Below are 8 crystals that contain lithium. Their volume per atom and minimum optical phonon frequency come from PBEsol calculations carried out in GPAW. Unlike the other columns, the mean atomic mass comes directly from the formula, not from the calculations.

| crystal | structure | volume per atom (Å³) | mean atomic mass (u) | min. optical phonon at Γ (cm⁻¹) |
|---|---|---|---|---|
| LiCdBi | half-Heusler | 26.10 | 109 | 112.28 |
| LiIn2Rh | Heusler | 16.62 | 85 | 140.62 |
| LiIn3P2Te2 | P-4m2 | 28.43 | 84 | 33.02 |
| Li2AuSb | F-43m | 17.33 | 83 | 92.65 |
| KLiCdTe2 | I-4m2 | 30.01 | 83 | 58.94 |
| CsLiSe | P4/nmm | 28.15 | 73 | 55.60 |
| LiI | wurtzite | 32.20 | 67 | 28.81 |
| Li2CuSn | F-43m | 15.12 | 49 | 142.31 |

Of all entries, Li2CuSn has the highest minimum optical phonon frequency (142.31 cm⁻¹) and LiI has the lowest (28.81 cm⁻¹). The minimum optical phonon frequency and the volume per atom tend to move in opposite directions: a higher minimum optical phonon frequency usually means a smaller volume per atom. The tendency does not hold for LiCdBi and Li2AuSb. Although LiCdBi has the higher minimum optical phonon frequency, 112.28 cm⁻¹ compared with 92.65 cm⁻¹, its volume per atom of 26.10 Å³ is larger than the 17.33 Å³ of Li2AuSb.